### Calculated lattice parameter a, elastic constant C11, elastic constant C13 and longitudinal speed of sound of crystals of space group P3m1 that contain selenium

For 15 crystals of space group P3m1 that contain selenium, the lattice parameter a, elastic constant C11, elastic constant C13 and longitudinal speed of sound were calculated with PBE using the unnamed plane-wave code, and the results are given below.

| crystal | a (Å) | C11 (GPa) | C13 (GPa) | longitudinal speed of sound (km/s) |
|---|---|---|---|---|
| CaTiSeO2 | 3.6302 | 138 | 69 | 5.89 |
| ZnCd5SeS5 | 4.1615 | 76 | 37 | 4.05 |
| ZnBe2Cd3Se5S | 4.0157 | 75 | 35 | 4.05 |
| MgZnSe2 | 4.1458 | 77 | 32 | 4.31 |
| Mg6TeSe4S | 4.2800 | 66 | 31 | 4.52 |
| Mg6TeSe5 | 4.3147 | 64 | 30 | 4.35 |
| Zn6TeSe5 | 4.1022 | 89 | 29 | 4.12 |
| CdHg2Se3 | 4.4142 | 67 | 29 | 3.01 |
| Zn3Te2Se | 4.2717 | 82 | 26 | 3.82 |
| ZnBeTeSe | 4.0194 | 101 | 26 | 4.44 |
| Mg3Te2Se | 4.4782 | 58 | 24 | 3.92 |
| CdHg2Te2Se | 4.6024 | 59 | 24 | 2.83 |
| MgHgTeSe | 4.4903 | 59 | 24 | 3.14 |
| Sn2PbTe2Se | 4.4858 | 66 | 21 | 2.62 |
| LiInTeSe | 4.1160 | 68 | 16 | 3.07 |

Of all entries, CdHg2Te2Se has the largest lattice parameter a, 4.6024 Å, and CaTiSeO2 the smallest, 3.6302 Å. Most crystals with a higher elastic constant C11 show a smaller lattice parameter a, although the pattern is not strict. Against this tendency, Zn3Te2Se combines a higher elastic constant C11 than ZnBe2Cd3Se5S (82 GPa against 75 GPa) with a lattice parameter a that is larger (4.2717 Å against 4.0157 Å). A mean lattice parameter a of 4.5023 Å holds for the 3 crystals that contain mercury, and a mean of 4.1684 Å for all others.